For 11 crystals of three elements, the table gives density and formation energy. The values come from SevenNet-0 calculations that I run in SevenNet 0.13.0.

```
crystal      structure  density (g/cm³)  formation energy (eV/atom)
NaSnN           P6_3mc             4.78                      -0.067
Al2CuAg          P-6m2             6.02                      -0.094
AuBiTe2           P3m1             7.30                      -0.145
NiSiAs    half-Heusler             6.03                      -0.201
Ga3InAs4          Amm2             5.13                      -0.303
TlAuO2        P6_3/mmc            10.44                      -0.480
Nb2AsP            Imm2             7.05                      -0.784
Zn4CdO5          I-4m2             5.69                      -1.366
Ti2CN             Pmmn             5.12                      -1.396
Zr4HfN5           Immm             8.36                      -1.725
Mg5SnO6           C2/m             4.28                      -2.283
```

Sorting by formation energy does not bring the density into any clear order in this set. The density is highest for TlAuO2, at 10.44 g/cm³, and lowest for Mg5SnO6, at 4.28 g/cm³.